### Computed defect formation energy, outward shift of the neighbours and maximum shift of a host atom for selected point defects in crystals that contain silicon

The values in the table were not taken from experiment but calculated with PET-OMat-S in UPET: they gave the defect formation energy, outward shift of the neighbours and maximum shift of a host atom of 7 point defects in crystals that contain silicon.

| crystal | crystal structure | defect | defect formation energy (eV) | mean outward shift of neighbours (Å) | max. shift of a host atom (Å) |
|---|---|---|---|---|---|
| SiGe5Sn2 | R3m | Ge-on-Sn antisite (next to 4 Ge), cell of 32 atoms | -0.13 | -0.1 | 0.1 |
| NiPtSi | half-Heusler | Ni-on-Si antisite, cell of 24 atoms | 2.20 | 0.0 | 0.0 |
| HfNi2Si2 | I4/mmm | Hf-on-Ni antisite, cell of 25 atoms | 2.38 | 0.2 | 0.2 |
| Ti2SiGe | Pmmm | Ti vacancy (site 1 of 2), −1.2% biaxial strain in the (100) plane, cell of 31 atoms | 1.52 | -0.1 | 0.1 |
| Si5Ge | P3m1 | Si vacancy (site 4 of 10), cell of 47 atoms | 3.23 | 0.4 | 0.7 |
| WSi2 | I4/mmm | Si-on-W antisite, −3.6% biaxial strain in the (001) plane, cell of 27 atoms | 4.81 | 0.0 | 0.0 |
| Ni3Pt5Si6Ge2 | Pm | Si vacancy (site 6 of 6), cell of 31 atoms | 1.32 | 0.0 | 0.1 |

At one end of the range stood the Si-on-W antisite in WSi2, with a defect formation energy of 4.81 eV, the highest defect formation energy in the table. At the other end stood the Ge-on-Sn antisite in SiGe5Sn2, with -0.13 eV. Crystals with a higher defect formation energy mostly had a larger outward shift of the neighbours as well, though the tendency was not strict.

One exception was the Si-on-W antisite in WSi2. Its defect formation energy of 4.81 eV was higher than the 2.38 eV of the Hf-on-Ni antisite in HfNi2Si2, but its outward shift of the neighbours of 0.0 Å was smaller than the 0.2 Å of the Hf-on-Ni antisite in HfNi2Si2. The 4 crystals that contain germanium had a mean defect formation energy of 1.49 eV, against 3.13 eV for the rest.